### Densities of states near the Fermi level of crystals that contain tantalum

The densities of states near the Fermi level of 15 crystals that contain tantalum are tabulated below. I obtained them from calculations with PBEsol, carried out in Elk 10.4.9. I did not relax the structures in this step. They had been relaxed with r2SCAN beforehand. I derived the mean atomic mass from each formula. It is not an output of the calculations.

```
crystal	DOS within 0.2 eV of the Fermi level (states/eV per atom)	mean atomic mass (u)
TaVN2 (Amm2)	0.110	64.98
Ta2WB6 (R-3m)	0.363	67.84
TaCo3Ru3W (P4mm)	0.902	105.60
TaN (rock salt)	0.414	97.48
TaSiSb (P4/nmm)	0.233	110.27
TaVC (P-3m1)	0.382	81.30
TaN (WC type)	0.035	97.48
TaSiAs (P4/nmm)	0.244	94.65
TaW (Cmmm)	0.758	182.39
TiTa (P4/nmm)	1.854	114.41
Ta2AlW (P4_2/mmc)	1.172	143.18
TaC (P6_3/mmc)	0.411	96.48
Ta5Mo3 (P4/mmm)	0.905	149.07
TaMo7 (P4/mmm)	0.531	106.57
TaWSi2 (R-3m)	0.744	105.24
```

Of all entries, TiTa shows the highest density of states near the Fermi level (1.854 states/eV per atom), while TaN (WC type) shows the lowest density of states near the Fermi level (0.035 states/eV per atom). Crystals with a higher mean atomic mass tend to have a higher density of states near the Fermi level as well, though not in every case. Not every crystal fits. Compared with TaN (rock salt), TaSiSb has a higher mean atomic mass (110.27 u versus 97.48 u) but a lower density of states near the Fermi level (0.233 states/eV per atom versus 0.414 states/eV per atom). Averaged over the 3 crystals that contain nitrogen, the density of states near the Fermi level is 0.186 states/eV per atom, against 0.708 states/eV per atom for the rest.